For 9 elemental crystals, the Poisson's ratio and c-axis product of resistivity and mean free path were calculated with PBEsol in GPAW 26.7.0. The results follow.

```
crystal	Poisson's ratio	c-axis product of resistivity and mean free path (×10⁻¹⁶ Ω m²)
Na (bcc)	0.341	13.9
Na (hcp)	0.331	13.9
Ti (hcp)	0.333	9.8
Li (bcc)	0.359	9.4
Ag (P6_3/mmc)	0.368	8.8
Ag (hcp)	0.364	8.7
Tl (hcp)	0.426	8.5
Ru (hcp)	0.242	3.8
Ir (hcp)	0.315	2.7
```

Within this set, the c-axis product of resistivity and mean free path does not follow the Poisson's ratio in any recognizable way.